# Table of surface energy, minimum direct gap and ionisation energy for films with (11-20) faces that contain sulfur

The data cover 6 films with (11-20) faces that contain sulfur. Their surface energy, minimum direct gap and ionisation energy were computed in SIESTA 5.4.2 at the WC level.

```
crystal            crystal structure    film  surface energy (J/m²)  minimum direct gap (eV)  ionisation energy (eV)
Mg2Zn2SeS3(11-20)               P3m1   5.9 Å                   0.60                      2.9                    5.91
SnPbSeS(11-20)                   R3m  10.5 Å                   0.50                      0.7                    4.29
CdZnS2(11-20)                   P3m1   3.9 Å                   0.41                      3.0                    6.22
SnPbTeS(11-20)                   R3m   8.6 Å                   0.36                      1.0                    4.56
Ge4SnTe4S(11-20)                 R3m   4.2 Å                   0.29                      0.8                    4.64
Zn2TeS(11-20)                    R3m   4.0 Å                   0.29                      2.9                    5.82
```

The minimum direct gap ranges from 0.7 eV for SnPbSeS(11-20) to 3.0 eV for CdZnS2(11-20). A higher ionisation energy tends to go with a larger minimum direct gap. The rule does not hold for every pair. Ge4SnTe4S(11-20) and SnPbTeS(11-20) form an exception. The ionisation energy of Ge4SnTe4S(11-20) is 4.64 eV, against 4.56 eV for SnPbTeS(11-20). The minimum direct gap of Ge4SnTe4S(11-20) is 0.8 eV, which is smaller than the 1.0 eV of SnPbTeS(11-20). Among the crystals, 3 contain zinc. Their mean minimum direct gap is 2.9 eV, against 0.8 eV for the rest.